### Results for crystals of space group P-4m2 that contain tellurium: lattice parameter a and density

This table gives calculated values, not measured ones: the lattice parameter a and density of 9 crystals of space group P-4m2 that contain tellurium, obtained with PET-OMAD-S+D3(BJ) in UPET. The calculations do not produce the mean atomic mass. It comes directly from the chemical formula.

```
crystal	mean atomic mass (u)	a (Å)	density (g/cm³)
CdSnTe2	121.58	4.5746	5.307
MgCdTe2	97.98	4.5236	5.005
Cd2TeSe	107.85	4.3967	5.964
ZnCdTe2	108.25	4.3704	6.020
Hg2TeS	140.21	4.3343	8.093
Cd2TeS	96.12	4.3031	5.656
Mg2TeS	52.07	4.2373	3.263
Zn2TeS	72.60	4.0017	5.335
Be2TeS	44.42	3.6753	4.248
```

A larger lattice parameter a tends to go with a higher mean atomic mass in this table. Counter to this tendency, the mean atomic mass of MgCdTe2 (97.98 u) is lower than that of Hg2TeS (140.21 u), even though the lattice parameter a of MgCdTe2 is larger (4.5236 Å vs 4.3343 Å). Of all entries, CdSnTe2 reaches the largest lattice parameter a (4.5746 Å), while Be2TeS shows the smallest (3.6753 Å). In the series Zn2TeS 4.0017 Å, Cd2TeS 4.3031 Å, Hg2TeS 4.3343 Å, one element moves down its group from entry to entry, and the lattice parameter a increases every time.